**Exercise: mean nearest-neighbour distance and minimum direct gap of crystals of space group Imma**

This exercise uses calculated data for 11 crystals of space group Imma. The table gives mean nearest-neighbour distance and minimum direct gap, obtained with PBEsol in VASP. The mean atomic mass is not a calculated result. It follows directly from the chemical formula.

```
crystal	mean atomic mass (u)	mean nearest-neighbour distance (Å)	minimum direct gap (eV)
MgF2	20.8	1.9070	6.61
YAlO3	32.8	1.9546	4.34
Mg2ZrO4	29.1	2.0356	3.88
SrZrO3	45.4	2.1700	3.65
MgGa2O4	32.5	1.9123	2.64
HfSnO4	60.2	2.0918	2.30
ScAlGaInN4	39.1	2.1256	2.07
AlBiO3	56.8	2.0109	1.73
Zr2SiN4	38.1	1.9998	0.95
Si2Ge	42.9	2.3682	0.85
ZnCoSiO4	30.9	1.8509	0.72
```

Of all the crystals, Si2Ge has the largest mean nearest-neighbour distance, with 2.3682 Å. At the other end stands ZnCoSiO4, with 1.8509 Å. Next we compare the mean nearest-neighbour distance with the mean atomic mass. Crystals with a larger mean nearest-neighbour distance mostly have a higher mean atomic mass as well. An exception to the trend: Mg2ZrO4 has a larger mean nearest-neighbour distance than YAlO3 (2.0356 Å against 1.9546 Å), but a lower mean atomic mass (29.1 u against 32.8 u). For AlBiO3 and Zr2SiN4, the mean nearest-neighbour distance is almost the same, at 2.0109 Å and 1.9998 Å. The mean atomic mass is clearly different. It is 56.8 u for AlBiO3 and 38.1 u for Zr2SiN4.